The table covers 10 crystals that contain indium. Its columns give the band gap and maximum zone-centre phonon frequency without LO shift. Every value comes from a calculation with LDA in CP2K.

| crystal | structure | band gap (eV) | max. phonon at Γ, no LO shift (cm⁻¹) |
|---|---|---|---|
| Ga3InS4 | P3m1 | 1.187 | 356.3 |
| Sc2InN3 | P-3m1 | 0.925 | 630.4 |
| Al2InSbP2 | I-4m2 | 0.924 | 404.1 |
| ScInN2 | P4/mmm | 0.602 | 526.6 |
| AlGa2InSb4 | Pm | 0.296 | 316.1 |
| GaIn2SbAs2 | Imm2 | 0.000 | 252.8 |
| InSbTe2S | R3m | 0.000 | 216.9 |
| InTlSe3 | R3m | 0.000 | 172.9 |
| In2AsP | R3m | 0.000 | 311.2 |
| Y2GaInSe6 | P-6m2 | 0.000 | 256.7 |

Crystals with a higher maximum zone-centre phonon frequency without LO shift mostly have a larger band gap as well. ScInN2 is an exception. Its maximum zone-centre phonon frequency without LO shift is higher than that of Ga3InS4, 526.6 cm⁻¹ against 356.3 cm⁻¹. Yet its band gap is smaller, 0.602 eV against 1.187 eV.